### Mean nearest-neighbour distance, lattice parameter c, formation energy and band gap across a set of crystals of space group Cm that contain nitrogen

We calculated the mean nearest-neighbour distance, lattice parameter c, formation energy and band gap of 11 crystals of space group Cm that contain nitrogen with HSE06, running the calculations in the unnamed code. The table gathers the results. We cannot tell from these calculations whether all of the crystals can be made. Some of them exist only on paper.

```
crystal      mean nearest-neighbour distance (Å)  c (Å)  formation energy (eV/atom)  band gap (eV)
TiW2CN2                                    2.142   5.69                      -0.796            0.0
NbW2CN2                                    2.166   5.77                      -0.563            0.0
Ga2AsN                                     2.088   5.84                      -0.301            1.3
Cu2AgC3S3N3                                1.500   6.00                       0.143            3.3
CuAg2C3S3N3                                1.525   6.11                       0.174            3.3
Ga3BP3N                                    1.991   6.18                      -0.228            0.3
Ag3TeC3S2N3                                1.587   6.42                       0.250            3.2
Ga3BAs3N                                   2.039   6.42                      -0.110            0.0
Ag3Te2C3SN3                                1.624   6.54                       0.295            3.0
Ga3BSb3N                                   2.136   7.04                       0.154            0.0
Al5Ga3As4N4                                1.963   7.50                      -0.247            0.0
```

Start by finding the ends of the range. Ag3Te2C3SN3 has the highest formation energy in the table, 0.295 eV/atom, and TiW2CN2 has the lowest formation energy, -0.796 eV/atom. There is a tendency here, though not a strict law. A higher formation energy generally goes with a smaller mean nearest-neighbour distance. The trend breaks for Ga3BSb3N and Al5Ga3As4N4: Ga3BSb3N has a higher formation energy (0.154 eV/atom, against -0.247 eV/atom for Al5Ga3As4N4), but the mean nearest-neighbour distance of Ga3BSb3N is larger, at 2.136 Å against 1.963 Å. In Ga3BP3N -0.228 eV/atom, Ga3BAs3N -0.110 eV/atom, Ga3BSb3N 0.154 eV/atom, a single element is replaced by the next one down its group each time, and the formation energy goes up with each replacement. The 4 crystals that contain sulfur have a mean formation energy of 0.215 eV/atom. For the others the mean is -0.299 eV/atom.